Distance to the site's neighbours and change in volume per atom for a set of point defects in crystals that contain germanium

The entries in the table are the distance to the site's neighbours and change in volume per atom of 10 point defects in crystals that contain germanium, computed with GFN1-xTB in tblite 0.8.0.

```
crystal    crystal structure                                                               defect  mean distance to neighbours (Å)  change in volume (%)
Si3GeC6                   Cm                                                             8.33% Ga                           2.3064                   1.6
Si4GeC5                   Cm                                            B-doped, cell of 30 atoms                           2.0102                   1.4
SiGe6Sn5                P3m1                                                               20% Sb                           2.6530                   0.9
SiGe3                   C2/m  In-doped, +1% biaxial strain in the (11-20) plane, cell of 32 atoms                           2.6642                   0.3
GeSn                wurtzite                                            P-doped, cell of 48 atoms                           2.6045                  -0.1
Si6GeSn5                P3m1                                           Sb-doped, cell of 36 atoms                           2.6549                  -0.5
Si3Ge2                  R-3m                                            P-doped, cell of 30 atoms                           2.4956                  -0.7
Ge3Sn                   P3m1                                                               25% Ga                           2.5143                  -1.6
Si3Ge3Sn2                 Cm                                                               25% Ga                           2.4887                  -2.4
Si5Ge2                  Imma                                                              12.5% C                           2.1437                  -4.1
```

The change in volume per atom does not follow the distance to the site's neighbours in any recognisable way here. The largest distance to the site's neighbours in the table belongs to In-doped SiGe3 (2.6642 Å), the smallest to B-doped Si4GeC5 (2.0102 Å).